**Crystals of space group Pnma and their density and volume per atom**

For 10 crystals of space group Pnma we calculated the density and volume per atom with PET-OMat-S in UPET 0.3.1, and the table collects those values. The mean atomic mass isn't something we calculated. It follows directly from the formula.

```
crystal	mean atomic mass (u)	density (g/cm³)	volume per atom (Å³)
CuAsS	56.84	4.79	19.7
BaCeO3	65.09	6.16	17.5
NiS2	40.94	4.40	15.4
ZrRuP	74.42	8.03	15.4
Ca2SiO4	24.61	2.89	14.1
W3C	140.88	17.74	13.2
Mo3C	74.97	9.69	12.9
FePO4	25.14	3.65	11.4
FeP	43.41	6.37	11.3
Cr3C	42.00	7.18	9.7
```

For volume per atom and density, there's no clear pattern across the table. Density is the mean atomic mass divided by the volume per atom. With the mass in u and the volume in Å³, multiplying by 1.6605 gives g/cm³. Now follow one series down a group of the periodic table: Cr3C 9.7 Å³, Mo3C 12.9 Å³, W3C 13.2 Å³. The volume per atom goes up at each step. The volume per atom spans from 9.7 Å³ for Cr3C up to 19.7 Å³ for CuAsS. Averaged over the 3 crystals that contain carbon, the volume per atom is 11.9 Å³, while the others come to 15.0 Å³.